### Crystals that contain sulfur and their band gap, mean nearest-neighbour distance and density

We used SIESTA with optB88-vdW to calculate the band gap, mean nearest-neighbour distance and density of 9 crystals that contain sulfur. The table shows the values. The mean atomic mass is not a calculated result. It follows from the formula.

| crystal | structure | band gap (eV) | mean nearest-neighbour distance (Å) | density (g/cm³) | mean atomic mass (u) |
|---|---|---|---|---|---|
| SnS2 | P6_3/mmc | 0.000 | 2.70 | 4.383 | 61 |
| ZrSeS | P3m1 | 0.600 | 2.62 | 4.580 | 67 |
| LiScS2 | R-3m | 1.485 | 2.61 | 2.677 | 29 |
| ReWTe2S2 | P3m1 | 0.000 | 2.54 | 8.678 | 115 |
| W2Se3S | P3m1 | 0.875 | 2.53 | 8.513 | 106 |
| MgS | zinc blende | 3.431 | 2.48 | 1.999 | 28 |
| Zn4Se3S | R3m | 1.308 | 2.42 | 4.921 | 66 |
| PtS | P4_2/mmc | 0.153 | 2.35 | 9.824 | 114 |
| Ti2SeSO | P-6m2 | 0.000 | 2.33 | 4.779 | 45 |

- Where the density is higher, the mean atomic mass is usually higher too.
- The tendency does not hold for Zn4Se3S and ZrSeS. Although the density of Zn4Se3S is higher (4.921 g/cm³ against 4.580 g/cm³), its mean atomic mass is lower (66 u against 67 u).
- The lower density of ZrSeS relative to Zn4Se3S comes from the room its atoms take up. Its volume per atom is 24.44 Å³, compared with 22.38 Å³ for Zn4Se3S. This outweighs the higher mean atomic mass of ZrSeS.
- The density is highest for PtS and lowest for MgS.